Crystals that contain zinc: minimum optical phonon frequency, effective hole mass, mean nearest-neighbour distance and effective electron mass

Each row of the table is one of 6 crystals that contain zinc. The columns give the minimum optical phonon frequency, effective hole mass, mean nearest-neighbour distance and effective electron mass. These are results of LDA calculations in SIESTA.

\begin{tabular}{lrrrrr}
\hline
crystal & structure & min. optical phonon at Γ (cm⁻¹) & hole mass (mₑ) & mean nearest-neighbour distance (Å) & electron mass (mₑ) \\
\hline
ZnCd2SeS2 & P3m1 & 35.37 & 0.265 & 2.423 & 0.10 \\
CdZnS2 & R3m & 49.41 & 0.345 & 2.359 & 0.14 \\
ZnCd2Te3 & I-4m2 & 29.44 & 0.152 & 2.686 & 0.06 \\
ZnCdSe2 & P3m1 & 34.59 & 0.205 & 2.483 & 0.07 \\
Zn2TeSe & P3m1 & 39.77 & 0.205 & 2.489 & 0.08 \\
ZnSiN2 & P3m1 & 162.40 & 0.733 & 1.769 & 0.29 \\
\hline
\end{tabular}

No crystal in the table has a mean nearest-neighbour distance above that of ZnCd2Te3, which is 2.686 Å. No crystal has one below that of ZnSiN2, which is 1.769 Å. Compare the effective hole mass with the mean nearest-neighbour distance. Where the effective hole mass is larger, the mean nearest-neighbour distance tends to be smaller.